Table of electron affinity and ionisation energy for films that contain platinum

Values of electron affinity and ionisation energy for 6 films that contain platinum. They were calculated in VASP with LDA. The crystal structures come from an earlier relaxation with PBEsol.

\begin{tabular}{lrrrr}
\hline
crystal & crystal structure & film & electron affinity (eV) & ionisation energy (eV) \\
\hline
PtS2(111) & Pa-3 & 10.1 Å & 6.08 & 6.1 \\
PtSnS4(110) & Imma & 7.6 Å & 5.52 & 6.0 \\
PtTe2(10-10) & CdI2 type & 3.5 Å & 4.49 & 4.9 \\
Ti2Pt2SiGe(11-20) & R3m & 8.3 Å & 4.42 & 4.5 \\
Ti2NiPtGe2(11-20) & R3m & 8.1 Å & 4.37 & 4.4 \\
ZrPtSi(110) & half-Heusler & 10.7 Å & 4.01 & 4.1 \\
\hline
\end{tabular}

Ranking by ionisation energy gives exactly the ranking by electron affinity. Ionisation energy ranges from 4.1 eV for ZrPtSi(110) to 6.1 eV for PtS2(111).